### Films with (001) faces that contain iron: density of states near the Fermi level, net spin moment per atom, work function and surface energy

For 12 films with (001) faces that contain iron, I give the density of states near the Fermi level, net spin moment per atom, work function and surface energy below. These are calculated values, obtained with PBEsol as implemented in Quantum ESPRESSO 7.5.

\begin{tabular}{lrrrrrr}
\hline
crystal & crystal structure & film & DOS within 0.2 eV of the Fermi level (states/eV per atom) & net moment per atom (μB) & work function (eV) & surface energy (J/m²) \\
\hline
Fe(001) & bcc & 9.8 Å & 1.14 & 2.5 & 4.0 & 2.971 \\
FeCo2(001) & I4/mmm & 15.9 Å & 1.11 & 2.0 & 4.7 & 3.103 \\
MnFe2Ni3(001) & P2/m & 6.1 Å & 1.08 & 1.8 & 5.0 & 2.516 \\
FeCo5(001) & P2/m & 6.0 Å & 1.03 & 1.9 & 5.2 & 2.505 \\
FeNi2(001) & P2/m & 12.1 Å & 1.01 & 1.3 & 5.1 & 2.495 \\
Fe4Co(001) & I4/mmm & 14.1 Å & 1.01 & 2.4 & 4.1 & 3.073 \\
Fe2CoPd(001) & Cmcm & 4.0 Å & 0.93 & 2.1 & 4.8 & 2.101 \\
FeMoSi2(001) & P2\_1 & 4.7 Å & 0.89 & 0.6 & 4.0 & 2.612 \\
Fe4B3(001) & C2/c & 3.7 Å & 0.81 & 1.0 & 4.6 & 3.810 \\
Na2CdFeAs2(001) & P-4m2 & 14.4 Å & 0.71 & 0.6 & 2.3 & 0.232 \\
FeB(001) & Pnma & 7.9 Å & 0.66 & 0.8 & 4.9 & 3.304 \\
MgFe2O3(001) & I4/mmm & 12.9 Å & 0.50 & 1.3 & 3.3 & 1.030 \\
\hline
\end{tabular}

The crystals that contain cobalt, 4 in number, average 2.1 μB in net spin moment per atom, while the rest average 1.2 μB. As a rule, the density of states near the Fermi level is higher where the net spin moment per atom is larger, with some exceptions. Compare MgFe2O3(001) with FeMoSi2(001): MgFe2O3(001) has the larger net spin moment per atom (1.3 μB versus 0.6 μB), but a density of states near the Fermi level (0.50 states/eV per atom) that is lower than that of FeMoSi2(001) (0.89 states/eV per atom).